**Calculation results for point defects in crystals that contain silicon, maximum atomic spin moment and gap between filled and empty levels**

Calculations with PBEsol+D3(BJ) in VASP gave the maximum atomic spin moment and gap between filled and empty levels of 6 point defects in crystals that contain silicon. These values are collected in the table. Before these calculations, the structures had been relaxed with r2SCAN.

| crystal | crystal structure | defect | max. spin moment of an atom (μB) | gap between filled and empty levels (eV) |
|---|---|---|---|---|
| Si3GeO8 | C2 | F interstitial, cell of 25 atoms | 0.5 | 0.76 |
| SiGe3O8 | C2 | Sb-doped, cell of 24 atoms | 0.2 | 0.37 |
| SnSiO4 | C222_1 | Bi-doped, cell of 24 atoms | 0.2 | 0.37 |
| SiGeN2O | Cm | Sb-doped, cell of 35 atoms | 0.2 | 0.36 |
| K6Si2O7 | P2_1/c | H interstitial, cell of 31 atoms | 0.1 | 0.03 |
| SiC | P6_3mc | 6.25% Ag | 0.2 | 0.00 |

In most pairs of crystals, the one with the larger maximum atomic spin moment also has the larger gap between filled and empty levels. SiC with 6.25% Ag is an exception. Its maximum atomic spin moment is larger than that of the H interstitial in K6Si2O7, 0.2 μB against 0.1 μB. Yet its gap between filled and empty levels is smaller, 0.00 eV against 0.03 eV. Averaged over the 3 crystals that contain germanium, the gap between filled and empty levels is 0.50 eV. Averaged over the others, it is 0.13 eV. For the F interstitial in Si3GeO8, the gap between filled and empty levels is 0.76 eV. No other crystal here reaches that. At the other end stands SiC with 6.25% Ag, with 0.00 eV.